## Crystals of space group C2/m, with computed Poisson's ratio and transverse speed of sound

For 14 crystals of space group C2/m, the Poisson's ratio and transverse speed of sound were calculated with MACE-MPA-0, using MACE 0.3.16, and the results are collected in the following table.

```
crystal,Poisson's ratio,transverse speed of sound (km/s)
Ba2TaBiO6,0.359,2.3
Mg2Ag5,0.342,1.8
Si3GeO8,0.217,6.3
ZrNbCo4Si4,0.269,4.1
Mn2Fe3,0.196,3.1
LaYRu4As4,0.306,2.6
ZrNb5C6,0.265,4.9
Hf2Ti2VN5,0.272,3.7
Co2NiIrSi8,0.366,3.0
Fe3Pd,0.375,2.0
Sc3InN4,0.214,4.9
K4AgAuBi2,0.298,1.3
GaInCu2O4,0.344,2.7
Sr6Si2SO,0.310,2.1
```

The transverse speed of sound ranges from 1.3 km/s for K4AgAuBi2 to 6.3 km/s for Si3GeO8. If the crystals are compared pairwise, the one with the higher Poisson's ratio mostly has the lower transverse speed of sound.

If Co2NiIrSi8 is compared with K4AgAuBi2, the tendency is seen to be reversed. The Poisson's ratio of Co2NiIrSi8 (0.366) is higher than that of K4AgAuBi2 (0.298), whereas its transverse speed of sound (3.0 km/s) is higher than that of K4AgAuBi2 (1.3 km/s). A further exception is given by ZrNb5C6 and Mn2Fe3: ZrNb5C6 has the higher Poisson's ratio (0.265 against 0.196), yet its transverse speed of sound of 4.9 km/s is higher than the 3.1 km/s found for Mn2Fe3.